Below are the maximum atomic spin moment and maximum gap near the Fermi level of 7 oxygen vacancies in crystals that contain oxygen. All values were calculated with HSE06 using the unnamed plane-wave code. Before these calculations, we relaxed all structures with r2SCAN.

```
crystal    crystal structure                                              defect  max. spin moment of an atom (μB)  max. gap near the Fermi level (eV)
Mg2VO3                  Immm           O vacancy (site 2 of 2), cell of 47 atoms                              2.34                               3.569
Ca2VO3                  C2/m  O vacancy (next to 3 Ca and 3 V), cell of 47 atoms                              2.39                               2.663
Ba2CaMoO6               I4/m           O vacancy (6-fold site), cell of 29 atoms                              0.50                               2.174
Sr2ZnMoO6               I4/m           O vacancy (6-fold site), cell of 29 atoms                              0.51                               1.990
CoMoTeO6                   –    O vacancy (1-fold site), sheet, cell of 35 atoms                              2.70                               1.793
BiFeO3                   R3c                         O vacancy, cell of 39 atoms                              3.93                               1.695
MgMnTeO6                P312                         O vacancy, cell of 26 atoms                              3.03                               1.655
```

As a rough rule here, the larger the maximum atomic spin moment, the smaller the maximum gap near the Fermi level. A case that breaks the pattern is the O vacancy in Mg2VO3 next to the O vacancy in Ba2CaMoO6. Its maximum atomic spin moment is larger, 2.34 μB compared with 0.50 μB, and still its maximum gap near the Fermi level is larger, 3.569 eV compared with 2.174 eV. The O vacancy in Mg2VO3 comes out on top for maximum gap near the Fermi level with 3.569 eV, while the O vacancy in MgMnTeO6 sits at the bottom with 1.655 eV.